Below you'll find the band gaps of 7 crystals of space group P-4m2. Everything was calculated in PySCF 2.15.1 at the WC level. For the structures, we started from ones relaxed with PBEsol. Just to be clear, the mean atomic mass comes from the formula, not from the calculations.

```
crystal,band gap (eV),mean atomic mass (u)
ScAlN2,2.0,24.99
ScGaN2,1.9,35.67
CdZnS2,1.3,60.48
ScInN2,1.2,46.95
TaNbRu2Sb2,0.3,119.92
In2AsP,0.0,83.88
La2FeRuSi2,0.0,81.82
```

Crystals with a higher mean atomic mass mostly have a smaller band gap. One exception is TaNbRu2Sb2 against La2FeRuSi2: TaNbRu2Sb2 has the higher mean atomic mass (119.92 u versus 81.82 u), but its band gap is larger, 0.3 eV versus 0.0 eV. Band gap decreases step by step as one element moves down its group: ScAlN2 2.0 eV, ScGaN2 1.9 eV, ScInN2 1.2 eV. One thing to remember about WC: its band gaps are usually on the small side compared with measurements.